For 7 crystals of space group Cm, the effective electron mass and band gap were calculated with r2SCAN using VASP, and the results are collected below.

```
crystal     electron mass (mₑ)  band gap (eV)
La5LuO9                    1.5            4.3
La3YO6                     1.3            4.3
Y2HfSiO7                   0.5            5.2
Al6Sb3AsP2                 0.3            0.9
Mg5HgSe2S4                 0.3            2.1
Cd6SeS5                    0.1            1.5
Cd6HgTe6Se                 0.1            0.8
```

Of all the crystals listed, Y2HfSiO7 comes out with the largest band gap (5.2 eV), while Cd6HgTe6Se has the smallest (0.8 eV). Crystals with a larger band gap mostly have a larger effective electron mass as well. Y2HfSiO7 and La5LuO9 go against this: Y2HfSiO7 has a band gap of 5.2 eV and La5LuO9 one of 4.3 eV, but the effective electron mass is 0.5 mₑ for Y2HfSiO7 and 1.5 mₑ for La5LuO9, so that of Y2HfSiO7 is smaller. On average, the band gap comes to 4.6 eV for the 3 crystals that contain oxygen and to 1.3 eV for the remaining ones.